The table lists distance to the site's neighbours and change in volume per atom for 16 point defects in crystals that contain selenium. We compute all values with PBE in GPAW 26.7.0.

| crystal | crystal structure | defect | mean distance to neighbours (Å) | change in volume (%) |
|---|---|---|---|---|
| Sn2SeS3 | R-3m | Te-doped, cell of 24 atoms | 2.9032 | 2.57 |
| AlCuSeS | R3m | 25% Pt | 2.3663 | 2.27 |
| ZnCdTeSe | R3m | 25% Al | 2.6007 | 2.11 |
| CdSe | wurtzite | In-doped, cell of 36 atoms | 2.7122 | 1.05 |
| MgZnSe2 | R-3m | Ga-doped, cell of 28 atoms | 2.7048 | 0.70 |
| FeTeSe | Pmn2_1 | 12.5% Mn | 2.4997 | 0.66 |
| GaInSe2 | P4/mmm | Sb-doped, cell of 32 atoms | 2.9146 | 0.55 |
| Ga2CdSe4 | I-4 | 10% Si, −0.5% biaxial strain in the (001) plane | 2.3332 | 0.47 |
| PbSe | rock salt | 12.5% Bi | 3.0463 | -0.23 |
| GaCuSe2 | I-42d | Ni-doped, cell of 32 atoms | 2.3697 | -0.34 |
| Cd3Se2S | P-3m1 | Al-doped, cell of 24 atoms | 2.6804 | -1.28 |
| Ti3SeS2 | P-6m2 | 16.7% V | 2.4803 | -1.55 |
| CaY2Se4 | spinel | Hf-doped, cell of 28 atoms | 2.7279 | -1.77 |
| Pb6Se5S | C2/m | 10% P | 2.9457 | -1.83 |
| Te2Se | C2 | P-doped, cell of 27 atoms | 2.4618 | -2.47 |
| SnPb5Se6 | P2/m | Ag-doped, cell of 24 atoms | 2.9475 | -3.16 |

We find no clear link between the change in volume per atom and the distance to the site's neighbours for these crystals. Mean change in volume per atom: -1.74 % for the 3 crystals that contain lead, 0.23 % for all others.